Calculated values, MACE-MPA-0+D3(BJ) in MACE: mean nearest-neighbour distance and density for 16 crystals that contain tungsten, one row per crystal. Unlike the other columns, the mean atomic mass is not computed but read off the formula.

```
crystal,mean atomic mass (u),mean nearest-neighbour distance (Å),density (g/cm³)
Al6WO12 (R-3),28.3,1.88,5.122
Ta2WMoO11 (R3m),54.5,1.84,5.446
WMoS4 (P-6m2),68.0,2.41,6.319
W2MoS6 (Cm),72.9,2.41,6.874
W3MoS8 (Imm2),75.3,2.41,6.966
W3MoSe2S6 (Cm),83.1,2.43,7.459
W2MoSe2S4 (Cm),83.3,2.43,7.489
WMoTeS3 (P3m1),83.9,2.47,7.256
W2SeS3 (P2/m),90.5,2.43,8.146
WMoSe3S (P3m1),91.5,2.49,7.704
WSeS (P3m1),98.3,2.46,8.490
W2Se3S (C2/m),106.1,2.48,8.834
W3MoSe8 (Pmm2),106.6,2.53,8.565
WTeS (Pm),114.5,2.53,9.211
W4Te3Se5 (Cm),126.1,2.58,9.390
WMoTe4 (Cm),131.7,2.71,8.789
```

The density runs from 5.122 g/cm³ for Al6WO12 up to 9.390 g/cm³ for W4Te3Se5. Crystals with a higher density mostly have a higher mean atomic mass as well, though not in every case. WTeS and WMoTe4 do not fit the trend: density 9.211 g/cm³ against 8.789 g/cm³, yet mean atomic mass 114.5 u against 131.7 u, so the mean atomic mass of WTeS is lower. Why is WMoTe4 less dense than WTeS despite the heavier atoms? Its volume per atom is larger: 24.883 Å³ compared with 20.642 Å³. That accounts for it.